### Outward shift of the neighbours and defect formation energy in a set of silver vacancies

This table covers outward shift of the neighbours and defect formation energy for 9 silver vacancies. The numbers come from calculations. They were run in the unnamed plane-wave code with r2SCAN.

```
crystal   crystal structure                                      defect  mean outward shift of neighbours (Å)  defect formation energy (eV)
Ag2GeO3                Pmmn                Ag vacancy, cell of 23 atoms                                 0.116                           1.3
Ag2Au7                P-31m                Ag vacancy, cell of 26 atoms                                -0.047                           0.5
Ag2Te                P2_1/c  Ag vacancy (8-fold site), cell of 23 atoms                                -0.026                           0.3
InAg3            Cu3Au type                Ag vacancy, cell of 31 atoms                                -0.043                           0.5
AgAu3                  R-3m                Ag vacancy, cell of 31 atoms                                -0.019                           0.6
Ca2In8Ag             P4/mmm                Ag vacancy, cell of 43 atoms                                -0.162                           0.3
InAgSe2               I-42d                Ag vacancy, cell of 31 atoms                                -0.183                           1.0
CaAg              CsCl type                Ag vacancy, cell of 31 atoms                                 0.004                           0.2
Nb3Ag                  P2/m                Ag vacancy, cell of 31 atoms                                -0.038                           2.3
```

Sort the crystals by defect formation energy. The outward shift of the neighbours then shows no clear order. The Ag vacancy in Nb3Ag has the highest defect formation energy in the table, at 2.3 eV. The Ag vacancy in CaAg has the lowest, at 0.2 eV.

Each defect is neutral. The energies assume that atoms go to or come from the pure elements.